Each of the 13 crystals that contain titanium in the table has been treated with PBE in VASP, and the basal-plane product of resistivity and mean free path and Fermi velocity given there are the results of these calculations.

| crystal | basal-plane product of resistivity and mean free path (×10⁻¹⁶ Ω m²) | mean Fermi velocity (×10⁵ m/s) |
|---|---|---|
| HfTiSi2 (R-3m) | 50.12 | 4.0 |
| TiCoNiCu (P4mm) | 16.77 | 2.5 |
| TiCd (P4/nmm) | 13.31 | 3.6 |
| TiAl2Cu (R3m) | 12.19 | 3.1 |
| TiCrCN (R3m) | 10.52 | 2.8 |
| LiTiS2 (R-3m) | 9.80 | 3.2 |
| Ti2AlRu (P4/mmm) | 9.66 | 2.1 |
| TiAl2Rh (P4/mmm) | 8.85 | 3.6 |
| TiGa (P4/mmm) | 8.62 | 4.1 |
| Ti2CN (R-3m) | 8.37 | 5.9 |
| Ti2AlAg (P4/mmm) | 7.27 | 2.7 |
| TiTaCN (P4/mmm) | 7.25 | 7.7 |
| TiS (P4/nmm) | 7.06 | 2.5 |

No clear relation between Fermi velocity and basal-plane product of resistivity and mean free path emerges from this table. The 3 crystals that contain carbon have a mean Fermi velocity of 5.5 ×10⁵ m/s, compared with 3.1 ×10⁵ m/s for the rest.